# Computed Debye temperature, longitudinal speed of sound and minimum optical phonon frequency across crystals of four elements

This table covers 11 crystals of four elements. Their Debye temperature, longitudinal speed of sound and minimum optical phonon frequency come from PET-OMat-S calculations run in UPET.

```
crystal,structure,elastic Debye temperature (K),longitudinal speed of sound (km/s),min. optical phonon at Γ (cm⁻¹)
HfTaNbC3,Imm2,574,6.68,130.81
Ta2NbCN2,Amm2,554,6.67,161.85
CsYZr2O6,P4/mmm,477,6.50,-160.99
ZrCo6SiGe5,P6mm,486,6.10,-110.52
SrMnNO2,P4/mmm,504,6.00,116.75
CoPtRuSi6,P3m1,336,5.65,62.12
Mn3Cd2Ni3C2,P4mm,403,5.13,97.52
MgCuSeS,Pmm2,202,4.44,75.97
Sr2CdMoS6,I4/m,245,4.43,-111.89
AlTlAsP,Pmm2,261,4.21,58.76
Ac4CuHgGe2,R-3m,144,2.78,37.79
```

At 574 K, the Debye temperature of HfTaNbC3 is the highest in the set, and at 144 K, that of Ac4CuHgGe2 is the lowest. In most pairs, the crystal with the higher Debye temperature also has the higher longitudinal speed of sound. Compare SrMnNO2 with CsYZr2O6: the Debye temperature is 504 K against 477 K, while the longitudinal speed of sound is 6.00 km/s against 6.50 km/s, so SrMnNO2 has the lower longitudinal speed of sound despite the higher Debye temperature. The 3 crystals that contain carbon have a mean Debye temperature of 510 K, the others one of 332 K.

In the phonon frequency table, a negative entry stands for an imaginary frequency, which means the structure is not stable as given. Whether every one of these crystals can be made is not settled by such calculations. Some are known only on paper.